The distance to the site's neighbours and substitution energy of 13 vanadium-doped crystals were calculated with MACE-MPA-0. The program was MACE 0.3.16. The results are in the table.

```
crystal     crystal structure                            defect  mean distance to neighbours (Å)  substitution energy (eV)
AuSn                NiAs type         V-doped, cell of 32 atoms                            2.791                     0.886
TiMo                CsCl type         V-doped, cell of 32 atoms                            2.752                     0.258
TaRu3              Cu3Au type         V-doped, cell of 32 atoms                            2.704                     0.343
HfW2              cubic Laves         V-doped, cell of 24 atoms                            2.657                     0.133
WSi2                   I4/mmm         V-doped, cell of 27 atoms                            2.622                     1.385
CdCu2SnSe4              I-42m         V-doped, cell of 32 atoms                            2.401                    -0.223
TaWS4                       –  V-doped, sheet, cell of 36 atoms                            2.375                     0.628
ZrWC2                    R-3m         V-doped, cell of 28 atoms                            2.200                     1.044
TiNb2N3                  Cmcm         V-doped, cell of 24 atoms                            2.172                     1.907
HfTi2N3                I4/mmm         V-doped, cell of 30 atoms                            2.143                     1.504
TaW2Mo2N5               P-6m2         V-doped, cell of 40 atoms                            2.142                    -1.442
Ti3W3C5                    Cm         V-doped, cell of 33 atoms                            2.097                     0.855
ZrSiC2                   P3m1         V-doped, cell of 32 atoms                            2.020                    -0.183
```

V-doped TiNb2N3 has the highest substitution energy in the table, 1.907 eV. The lowest substitution energy belongs to V-doped TaW2Mo2N5, with -1.442 eV. Compare the distance to the site's neighbours with the substitution energy. No clear pattern appears.

A similar distance to the site's neighbours does not mean a similar substitution energy. V-doped TiNb2N3 and V-doped TaW2Mo2N5 show this. Their distance to the site's neighbours values are 2.172 Å and 2.142 Å. Their substitution energy values are 1.907 eV and -1.442 eV. On average, the substitution energy is -0.157 eV for the crystals that contain tantalum, of which there are 3. It is 0.757 eV for the rest.

All defects here are neutral, and the energies refer to exchange of atoms with the pure elements.